Computed change in volume per atom, density of states near the Fermi level and distance to the site's neighbours for point defects in crystals that contain cobalt

The change in volume per atom, density of states near the Fermi level and distance to the site's neighbours below are computed values. We got them with PBEsol in VASP 6.6.1, for 8 point defects in crystals that contain cobalt.

```
crystal     crystal structure                      defect  change in volume (%)  DOS within 0.4 eV of the Fermi level (states/eV per atom)  mean distance to neighbours (Å)
CoNiPt2Si2                R3m                    12.5% Zn                   0.3                                                      0.598                            2.440
TiCo2NiSi2             Pmc2_1                    12.5% Al                   0.6                                                      0.673                            2.567
Co3Cu3Pt2                P4mm                      25% Ir                  -0.3                                                      0.921                            2.573
Al3CoNiRu                P3m1  Si-doped, cell of 36 atoms                  -0.4                                                      0.468                            2.651
CoPtSi2                Pmc2_1                      25% Au                   1.1                                                      0.264                            2.657
Co2Pt3Ir                P-3m1                    16.7% Pd                  -0.4                                                      1.234                            2.676
Al2CoRh                P4/mmm                      25% Pd                   1.0                                                      0.411                            2.729
Al7Co                    P2/m                    7.14% Ge                   0.3                                                      0.444                            2.849
```

The density of states near the Fermi level and the change in volume per atom mostly pull in opposite directions. The crystals with the higher density of states near the Fermi level tend to have the smaller change in volume per atom. But look at TiCo2NiSi2 with 12.5% Al and Si-doped Al3CoNiRu. TiCo2NiSi2 with 12.5% Al has the higher density of states near the Fermi level, 0.673 states/eV per atom against 0.468 states/eV per atom. Yet its change in volume per atom is larger: 0.6 % against -0.4 %. Now group them. Crystals that contain silicon: 3 of them, mean change in volume per atom 0.7 %. All the others: mean change in volume per atom 0.0 %.